Calculated mean nearest-neighbour distance, density, effective electron mass and band gap of crystals of space group Cm that contain selenium

The table below lists the mean nearest-neighbour distance, density, effective electron mass and band gap of 8 crystals of space group Cm that contain selenium, all calculated with r2SCAN+rVV10 in the unnamed code.

| crystal | mean nearest-neighbour distance (Å) | density (g/cm³) | electron mass (mₑ) | band gap (eV) |
|---|---|---|---|---|
| Sn3Pb3Te2SeS3 | 2.880 | 6.9 | 0.17 | 0.30 |
| GeSnPb6Se8 | 2.701 | 7.0 | 0.24 | 0.33 |
| Bi3SbTe5Se | 2.986 | 7.3 | 0.14 | 0.51 |
| W2Te3Se | 2.628 | 9.4 | 0.49 | 0.95 |
| Ge4TeSe2S | 2.526 | 5.2 | 0.25 | 0.99 |
| Ge7SnSe8 | 2.564 | 5.4 | 0.24 | 1.01 |
| Sc3BiTe2Se4 | 2.746 | 5.6 | 0.67 | 1.12 |
| ZnBe3TeSe2S | 2.241 | 4.5 | 0.32 | 2.10 |

The effective electron mass and the band gap go roughly hand in hand: a larger effective electron mass usually comes with a larger band gap. The trend does not hold for W2Te3Se and Ge7SnSe8. With 0.49 mₑ, W2Te3Se has the larger effective electron mass (against 0.24 mₑ for Ge7SnSe8), but its band gap is smaller: 0.95 eV against 1.01 eV. The mean effective electron mass is 0.22 mₑ for the 3 crystals that contain tin and 0.37 mₑ for all other crystals in the table. The effective electron mass ranges from 0.14 mₑ for Bi3SbTe5Se to 0.67 mₑ for Sc3BiTe2Se4.